In the following table, 12 crystals of four elements are compared by their Debye temperature, mean nearest-neighbour distance and longitudinal speed of sound. These values come from calculations with SevenNet-l3i5 in SevenNet.

```
crystal,elastic Debye temperature (K),mean nearest-neighbour distance (Å),longitudinal speed of sound (km/s)
BaCoCuAs2 (I-4m2),201,2.602,3.52
Zn4HgTeSe4 (Imm2),202,2.538,3.62
LiMg2In2Ni3 (P-4m2),261,2.687,4.37
MgBeGe2As4 (I-4),251,2.376,4.39
Ba3CdFe2O6 (C2/m),351,2.249,4.78
Ba3SrMn4O12 (P-3m1),447,2.128,5.64
Mn4FeNiB4 (C2/m),546,1.992,6.53
ZrHfNbN3 (I4mm),489,2.222,6.56
Hf2SiSnO8 (Pmmm),528,1.976,6.86
Fe2CoNi3B6 (Amm2),567,1.948,7.17
Zn2SiSnO6 (R3),600,1.892,7.27
Sc2Al2InN5 (C2/m),658,2.100,7.88
```

When the crystals are compared, those with a higher longitudinal speed of sound usually also show a higher Debye temperature, though there may be exceptions. An exception is MgBeGe2As4: its longitudinal speed of sound is higher than that of LiMg2In2Ni3 (4.39 km/s against 4.37 km/s), yet its Debye temperature is lower (251 K against 261 K).